The table lists mean nearest-neighbour distance and surface energy for 8 films that contain chlorine. All values were calculated with PET-OMat-S+D3(BJ) in UPET.

```
crystal	crystal structure	film	mean nearest-neighbour distance (Å)	surface energy (J/m²)
ZnCl2(100)	Pna2_1	9.6 Å	2.2162	0.4
Hg2P3Cl(001)	C2/c	11.2 Å	2.4166	0.8
LiAg3Cl4(100)	C2/m	12.8 Å	2.5667	0.5
K4NaCl5(100)	C2/m	6.4 Å	2.8674	0.6
BaCl2(010)	Pnma	4.7 Å	3.0564	0.3
K5BrCl4(11-20)	R-3m	9.1 Å	3.0792	0.4
RbCl(001)	rock salt	9.8 Å	3.2898	0.2
CsCl(110)	rock salt	22.5 Å	3.4425	0.3
```

Mean nearest-neighbour distance and surface energy tend to move in opposite directions. Where the mean nearest-neighbour distance is larger, the surface energy is usually lower. K4NaCl5(100) and ZnCl2(100) are one exception. The mean nearest-neighbour distance of K4NaCl5(100) is larger (2.8674 Å against 2.2162 Å). But its surface energy is higher (0.6 J/m² against 0.4 J/m²). CsCl(110) has the largest mean nearest-neighbour distance, at 3.4425 Å. ZnCl2(100) has the smallest, at 2.2162 Å.